Volume per atom and formation energy for a set of crystals of three elements

Below are calculated volume per atom and formation energy for 9 crystals of three elements. The calculations used PBE and ran in VASP.

| crystal | structure | volume per atom (Å³) | formation energy (eV/atom) |
|---|---|---|---|
| AlInBi2 | Pmmm | 28.5 | 0.14 |
| La4ErV5 | P4/mmm | 25.3 | 0.41 |
| Hf4Fe4Ge7 | I4/mmm | 15.3 | -0.49 |
| SrRuN2 | P4/nmm | 14.6 | -0.14 |
| Nd2Fe15Mo2 | R-3m | 14.0 | 0.05 |
| VNi3Si8 | Cmmm | 13.9 | -0.23 |
| Ti3Co2Rh3 | Pbam | 13.7 | -0.58 |
| HfNi4P2 | P4_2/mnm | 12.2 | -0.78 |
| Ta2CO | P-6m2 | 11.4 | -1.12 |

La4ErV5 has the highest formation energy in the table, at 0.41 eV/atom. Ta2CO has the lowest, at -1.12 eV/atom. In most cases, the crystal with the larger volume per atom also has the higher formation energy. Hf4Fe4Ge7 and Nd2Fe15Mo2 go against the trend. The volume per atom is 15.3 Å³ for Hf4Fe4Ge7 and 14.0 Å³ for Nd2Fe15Mo2. But the formation energy is -0.49 eV/atom for Hf4Fe4Ge7 and 0.05 eV/atom for Nd2Fe15Mo2, so it is lower for Hf4Fe4Ge7. PBE tends to overestimate volumes slightly. The densities it gives are slightly low for the same reason.